# The minimum direct gaps of crystals of space group R-3m as calculated

I used VASP with HSEsol to calculate the minimum direct gaps of 13 crystals of space group R-3m. The table collects the results. For the structures I relied on a prior relaxation with r2SCAN. I did not calculate the mean atomic mass. It follows directly from the formula of each crystal.

| crystal | mean atomic mass (u) | minimum direct gap (eV) |
|---|---|---|
| MgCN2 | 16 | 5.75 |
| NaN3 | 16 | 5.74 |
| Zn2AlGa3O8 | 35 | 4.74 |
| Mg4Zn3O7 | 29 | 4.15 |
| LiInO2 | 38 | 3.28 |
| Zn2AlIn3O8 | 45 | 3.20 |
| B | 11 | 2.42 |
| K3Cu3As2 | 57 | 2.18 |
| MgZnSe2 | 62 | 1.54 |
| TiSn3S8 | 55 | 1.37 |
| Pb2TeS | 144 | 0.96 |
| TiRuBi2O6 | 66 | 0.64 |
| TiSn3Se8 | 86 | 0.56 |

The minimum direct gap of MgCN2, 5.75 eV, is the largest in the table, and that of TiSn3Se8, 0.56 eV, is the smallest. I find that a higher mean atomic mass usually goes with a smaller minimum direct gap here. The tendency does not hold for Zn2AlGa3O8 and B. The mean atomic mass of Zn2AlGa3O8 is higher (35 u against 11 u), but its minimum direct gap (4.74 eV) is larger than that of B (2.42 eV).